This table gives calculated values of the transverse speed of sound and Young's modulus for 12 crystals that contain arsenic, obtained with PBE in GPAW.

| crystal | structure | transverse speed of sound (km/s) | Young's modulus (GPa) |
|---|---|---|---|
| Ru2SiAs | Heusler | 3.164 | 244 |
| Ga3As2P | P3m1 | 3.020 | 106 |
| GaAlAs2 | P-4m2 | 3.042 | 99 |
| Al4As3P | Pm-3m | 2.896 | 92 |
| Al4SbAs3 | P-43m | 3.112 | 91 |
| AlGaInAs3 | P3m1 | 2.638 | 83 |
| NaBeAs | P6_3/mmc | 3.249 | 79 |
| Li4ZnCd3As4 | P-43m | 2.442 | 74 |
| In4Sb3As | P-43m | 1.926 | 51 |
| NaCuAs | P6_3/mmc | 2.130 | 49 |
| K4BeAsP | R3m | 2.038 | 21 |
| RbAsF6 | R-3 | 1.292 | 14 |

Of the crystals listed, NaBeAs has the highest transverse speed of sound, 3.249 km/s, and RbAsF6 has the lowest, 1.292 km/s. Sorted by transverse speed of sound, the crystals fall roughly into the same order by Young's modulus. A higher transverse speed of sound usually comes with a higher Young's modulus. Compare NaBeAs (transverse speed of sound 3.249 km/s, Young's modulus 79 GPa) with Ga3As2P (transverse speed of sound 3.020 km/s, Young's modulus 106 GPa). The transverse speed of sound is higher for NaBeAs, but the Young's modulus is lower, contrary to the tendency. The transverse speed of sound hardly differs between Ru2SiAs and Al4SbAs3, 3.164 km/s against 3.112 km/s, whereas the Young's modulus differs clearly, 244 GPa against 91 GPa.